# Electron affinity, ionisation energy and band gap of selected films with (100) faces

All values below are calculated results, not measurements: electron affinity, ionisation energy and band gap of 11 films with (100) faces, obtained with HSE06@PBE using GPAW 26.7.0. The structures had been relaxed with r2SCAN beforehand.

```
crystal        crystal structure    film  electron affinity (eV)  ionisation energy (eV)  band gap (eV)
CO2(100)                P4_12_12   6.0 Å                     2.7                   9.614          6.874
TaAlO4(100)                 C2/m   5.8 Å                     2.5                   8.861          6.313
BSbO4(100)                   I-4   4.8 Å                     2.1                   7.500          5.381
ZnO(100)                P4_2/mnm   8.3 Å                     4.2                   7.069          2.909
CsAuBr3(100)              I4/mmm   7.6 Å                     4.8                   7.022          2.222
LiC(100)                    Immm  10.9 Å                     2.3                   6.908          4.636
InTlS2(100)               I4/mcm  11.6 Å                     4.7                   6.387          1.670
RbAuI3(100)                 C2/m  17.6 Å                     4.4                   5.562          1.135
AlGa2As3(100)               Imm2   8.0 Å                     3.7                   5.486          1.755
BaCdSbF(100)              P4/nmm   9.1 Å                     2.1                   3.406          1.287
RbO(100)                    Immm  12.5 Å                     0.9                   3.292          2.440
```

The largest band gap in the table belongs to CO2(100) (6.874 eV), the smallest to RbAuI3(100) (1.135 eV). As a rule, ionisation energy and band gap go up together here: a higher ionisation energy mostly comes with a larger band gap. InTlS2(100) goes against this: its ionisation energy is higher than that of RbO(100) (6.387 eV against 3.292 eV), yet its band gap is smaller (1.670 eV against 2.440 eV). For the 5 entries that contain oxygen, the average band gap comes to 4.783 eV, and for the remainder to 2.118 eV. CsAuBr3(100) and LiC(100) have nearly the same ionisation energy (7.022 eV and 6.908 eV) but clearly different band gap (2.222 eV and 4.636 eV).